# Progress table: band gap, ionisation energy and mean nearest-neighbour distance of films that contain mercury

So far I have finished 10 films that contain mercury. The table shows their band gap, ionisation energy and mean nearest-neighbour distance, all calculated with r2SCAN in the unnamed plane-wave code.

| crystal | crystal structure | film | band gap (eV) | ionisation energy (eV) | mean nearest-neighbour distance (Å) |
|---|---|---|---|---|---|
| Sr3Hg2PbCl12(11-20) | – | 8 Å, Hg at the surface | 2.72 | 6.611 | 2.69 |
| Ag2HgGeSe4(100) | I-42m | 11.8 Å | 1.00 | 6.106 | 2.45 |
| MgHgS2(010) | Cm | 6.2 Å | 2.18 | 6.102 | 2.42 |
| Zn3Hg2S5(11-20) | R3m | 3.9 Å | 2.30 | 6.069 | 2.30 |
| BeCdHgSe3(11-20) | P3m1 | 6.1 Å | 1.80 | 5.937 | 2.40 |
| Zn2CdHg3Se3S3(10-10) | P31m | 12.4 Å | 1.33 | 5.928 | 2.42 |
| Ag2HgSiTe4(100) | I-42m | 15.7 Å | 0.79 | 5.602 | 2.61 |
| ZnHgTeSe(11-20) | P3m1 | 8.5 Å | 1.52 | 5.484 | 2.54 |
| HgZnTe2(110) | I-42d | 6.7 Å | 1.54 | 5.306 | 2.64 |
| Ga2HgSe2(010) | – | 9 Å, Se at the surface | 1.09 | 5.146 | 2.57 |

Of the crystals in the table, Sr3Hg2PbCl12(11-20) has the largest mean nearest-neighbour distance (2.69 Å) and Zn3Hg2S5(11-20) the smallest mean nearest-neighbour distance (2.30 Å). As far as these results go, there is no clear link between ionisation energy and mean nearest-neighbour distance.